Computed defect formation energy, maximum shift of a host atom and outward shift of the neighbours of point defects in crystals that contain aluminium

The table lists the defect formation energy, maximum shift of a host atom and outward shift of the neighbours of 11 point defects in crystals that contain aluminium. I calculated all values with PET-OMat-S in UPET 0.3.1.

\begin{tabular}{lrrrrr}
\hline
crystal & crystal structure & defect & defect formation energy (eV) & max. shift of a host atom (Å) & mean outward shift of neighbours (Å) \\
\hline
Al6Ni2IrRu3 & P4mm & Al vacancy (next to 6 Al, 2 Ir, 2 Ni and 4 Ru), cell of 23 atoms & 3.5 & 0.1 & -0.02 \\
Al5Ni2 & P6\_3/mmc & Ni vacancy (9-fold site), cell of 27 atoms & 0.4 & 0.2 & -0.06 \\
Al2AsP & P3m1 & Al vacancy (next to 3 As and 1 P), cell of 31 atoms & 3.9 & 0.2 & -0.04 \\
MgAlGaO4 & Imma & Al vacancy, cell of 27 atoms & 11.5 & 0.3 & 0.26 \\
AlIr & CsCl type & Al vacancy, cell of 31 atoms & 1.8 & 0.1 & 0.01 \\
Al5GaAs2N4 & P3m1 & Al vacancy (site 4 of 5), cell of 35 atoms & 2.7 & 0.4 & 0.40 \\
Ga3AlN4 & P-43m & Al vacancy, cell of 31 atoms & 9.2 & 0.2 & 0.25 \\
Al3In3P2N4 & P3m1 & In-on-Al antisite (next to 3 N and 1 P), cell of 36 atoms & 1.0 & 0.3 & 0.24 \\
Al5Mo & R-3c & Al vacancy (next to 9 Al and 3 Mo), cell of 35 atoms & 1.0 & 0.1 & -0.04 \\
Al5SbAs2P2 & Imm2 & P vacancy (site 2 of 2), cell of 29 atoms & 4.0 & 0.1 & -0.10 \\
Y3AlGaN5 & Cm & Y vacancy (site 3 of 3), cell of 29 atoms & 7.4 & 0.2 & 0.17 \\
\hline
\end{tabular}

Where the maximum shift of a host atom is larger, the outward shift of the neighbours is mostly larger too. Against this trend, the Ni vacancy in Al5Ni2 has an outward shift of the neighbours of −0.06 Å, which is smaller than the 0.01 Å of the Al vacancy in AlIr, although its maximum shift of a host atom of 0.2 Å is larger than the 0.1 Å of the Al vacancy in AlIr. I split the table into the 4 crystals that contain gallium and the others. The mean outward shift of the neighbours is 0.27 Å in the first group and 0.00 Å in the second. Of the crystals in the table, the Al vacancy in Al5GaAs2N4 has the largest outward shift of the neighbours, at 0.40 Å, and the P vacancy in Al5SbAs2P2 has the smallest outward shift of the neighbours, at −0.10 Å. For the neutral defects listed, the energies are given for atoms exchanged with the pure elements.